# Minimum direct gaps for a set of crystals that contain hydrogen

Listed below are 15 crystals that contain hydrogen with their minimum direct gaps. The values were calculated in CP2K 2026.2 at the PBE level. All crystals were taken in structures that had already been relaxed with PBEsol. No calculation was needed for the mean atomic mass, which followed from the formula.

| crystal | structure | mean atomic mass (u) | minimum direct gap (eV) |
|---|---|---|---|
| RbLiH2O2 | Pm | 21.07 | 3.1 |
| CsLiH2O2 | Pm | 28.98 | 3.1 |
| Li2H2SeO5 | P2_1 | 17.49 | 4.2 |
| KH2ClO | Cmcm | 18.51 | 5.3 |
| Li3AgH4 | R-3m | 16.59 | 1.3 |
| TaHO3 | R-3 | 45.99 | 3.1 |
| CaH2 | P6_3/mmc | 14.03 | 2.3 |
| CaH2 | Pnma | 14.03 | 3.7 |
| Mg2OsH6 | Fm-3m | 27.21 | 3.4 |
| ZnSiH2O4 | Pm | 19.93 | 3.6 |
| CuH2ClO | Cmcm | 23.40 | 1.4 |
| K3AuH4O4 | Imm2 | 31.86 | 0.3 |
| Na3AgH4O4 | Cm | 20.41 | 1.3 |
| GaHO2 | Pnma | 25.68 | 3.6 |
| Li3AuH4O4 | Cm | 23.82 | 2.9 |

In this set of crystals, the mean atomic mass gave no clear indication of the minimum direct gap. The calculated minimum direct gap was largest for KH2ClO (5.3 eV) and smallest for K3AuH4O4 (0.3 eV).